# Lattice parameter b, minimum optical phonon frequency and volume per atom in a set of crystals of space group Pm that contain selenium

The table below lists the lattice parameter b, minimum optical phonon frequency and volume per atom of 14 crystals of space group Pm that contain selenium, all calculated with SevenNet-0+D3(BJ) in SevenNet 0.13.0.

| crystal | b (Å) | min. optical phonon at Γ (cm⁻¹) | volume per atom (Å³) |
|---|---|---|---|
| InSb3Te5Se | 4.21 | 36.02 | 30.214 |
| ScBi2SbTe4Se2 | 4.14 | 31.41 | 30.001 |
| GaIn3Se4 | 3.96 | 31.98 | 28.373 |
| GaIn3Se2S2 | 3.86 | 33.00 | 26.819 |
| Ga3In5Se5S3 | 3.86 | 16.71 | 26.724 |
| GeSn3Se7S | 3.77 | 19.13 | 24.447 |
| Ga3InSe2S2 | 3.75 | 35.70 | 24.598 |
| HfSnSe2S2 | 3.71 | 59.16 | 23.038 |
| Zr3HfSe6S2 | 3.70 | 24.18 | 23.596 |
| HfSn3SeS7 | 3.68 | 24.78 | 22.287 |
| HfPtSe2S2 | 3.64 | 39.67 | 20.387 |
| Mo4Te3Se5 | 3.37 | 16.95 | 22.015 |
| Mo4TeSe7 | 3.31 | 15.96 | 20.739 |
| Mo2TeSeS2 | 3.27 | 13.18 | 20.013 |

The lattice parameter b spans from 3.27 Å for Mo2TeSeS2 up to 4.21 Å for InSb3Te5Se. The volume per atom and the lattice parameter b tend to move together. A larger volume per atom usually comes with a larger lattice parameter b, but not in every case. The tendency does not always hold. For Ga3InSe2S2 the volume per atom is 24.598 Å³, for GeSn3Se7S it is 24.447 Å³. The lattice parameter b of Ga3InSe2S2 is 3.75 Å, which is smaller than the 3.77 Å of GeSn3Se7S. Among the crystals, 3 contain molybdenum. Their mean lattice parameter b is 3.32 Å, whereas that of the others is 3.84 Å.